# Table of longitudinal speed of sound, formation energy, bulk modulus and maximum zone-centre phonon frequency without LO shift for crystals that contain nitrogen

The table below lists the longitudinal speed of sound, formation energy, bulk modulus and maximum zone-centre phonon frequency without LO shift of 9 crystals that contain nitrogen, all calculated with SevenNet-l3i5 in SevenNet 0.13.0.

```
crystal,structure,longitudinal speed of sound (km/s),formation energy (eV/atom),bulk modulus (GPa),"max. phonon at Γ, no LO shift (cm⁻¹)"
Sc2AlGa3N6,P2/m,7.87,-0.832,215.76,695
Al4P3N,P-43m,7.78,-0.674,104.68,488
Ti4Cr3N7,C2/m,7.72,-1.177,223.71,521
HfNbCN,P3m1,6.71,-1.105,295.23,798
ZrHfN2,P4/mmm,6.34,-1.754,254.57,513
SrCa2N2,P-3m1,5.38,-0.692,64.01,382
BaTaNO2,P4mm,5.26,-2.325,124.55,664
HfMoN2,C2/m,4.98,-0.978,184.01,539
AlInSbN,R3m,3.99,0.007,62.79,601
```

There is a tendency in the table: a higher formation energy mostly comes with a lower bulk modulus. The tendency does not hold for HfNbCN and BaTaNO2. The formation energy of HfNbCN is higher, -1.105 eV/atom compared with -2.325 eV/atom, but its bulk modulus, 295.23 GPa, is higher than that of BaTaNO2, 124.55 GPa.

Of the crystals in the table, 3 contain hafnium. Their mean bulk modulus is 244.60 GPa, while the others have a mean of 132.58 GPa. Among these crystals, AlInSbN has the lowest bulk modulus, 62.79 GPa, while HfNbCN has the highest bulk modulus, 295.23 GPa.